## Mean nearest-neighbour distance and surface energy for a set of films with (10-10) faces

For 15 films with (10-10) faces we computed the mean nearest-neighbour distance and surface energy at the EAM level in LAMMPS. The results are given in the following table.

| crystal | crystal structure | film | mean nearest-neighbour distance (Å) | surface energy (J/m²) |
|---|---|---|---|---|
| W2Mo(10-10) | P-3m1 | 7.7 Å | 2.668 | 2.986 |
| Cu(10-10) | P6_3/mmc | 8.9 Å | 2.523 | 1.581 |
| AlNi(10-10) | R-3m | 8.7 Å | 2.424 | 1.690 |
| Ru(10-10) | hcp | 9.4 Å | 2.649 | 2.932 |
| Mg5Au(10-10) | R32 | 4.6 Å | 2.962 | 0.560 |
| Al3Cu(10-10) | P-3m1 | 7.2 Å | 2.571 | 0.942 |
| CoAg(10-10) | R-3m | 3.9 Å | 2.539 | 1.371 |
| Re(10-10) | hcp | 11.9 Å | 2.715 | 2.432 |
| TaCu(10-10) | R-3m | 4.8 Å | 2.559 | 2.006 |
| AgAu(10-10) | R-3m | 5.1 Å | 2.720 | 1.047 |
| Pd(10-10) | P6_3/mmc | 9.5 Å | 2.681 | 1.276 |
| Al(10-10) | hcp | 12.4 Å | 2.739 | 0.694 |
| TaW2(10-10) | CdI2 type | 15.8 Å | 2.733 | 2.827 |
| NiPd(10-10) | R-3m | 3.9 Å | 2.495 | 1.786 |
| Al2Cu(10-10) | CdI2 type | 7.4 Å | 2.529 | 1.235 |

For this set of crystals, knowing the mean nearest-neighbour distance tells us little about the surface energy. For Al3Cu(10-10) the mean nearest-neighbour distance is 2.571 Å and for TaCu(10-10) it is 2.559 Å, which is nearly the same. The surface energies differ clearly, though, at 0.942 J/m² and 2.006 J/m². For the mean nearest-neighbour distance, the range runs from 2.424 Å for AlNi(10-10) up to 2.962 Å for Mg5Au(10-10).